### Table of band gaps for crystals that contain magnesium

Here we list 8 crystals that contain magnesium together with their band gaps. The values are results of rev-vdW-DF2 calculations that we run in CP2K 2026.2. We take the structures from an earlier relaxation with PBEsol. The mean atomic mass is not a calculated result. It follows from the formula.

```
crystal     structure  mean atomic mass (u)  band gap (eV)
Mg2SiO4        spinel                 20.10           5.06
Mg2TiO4        spinel                 22.92           4.54
MgTiO3            R-3                 24.03           3.60
KMgP           P4/nmm                 31.46           1.65
K4Mg4Sb3P        I4mm                 54.16           1.17
Mg2Sn3SeS4       Imm2                 61.20           0.15
MgAl            Fd-3m                 25.64           0.00
Mg2CuSn         F-43m                 57.72           0.00
```

The 3 crystals that contain oxygen have a mean band gap of 4.40 eV, the others one of 0.59 eV. Most crystals that have a higher mean atomic mass show a smaller band gap. The tendency does not hold for K4Mg4Sb3P and MgAl. With 54.16 u against 25.64 u, K4Mg4Sb3P has the higher mean atomic mass, yet its band gap (1.17 eV) is larger than that of MgAl (0.00 eV).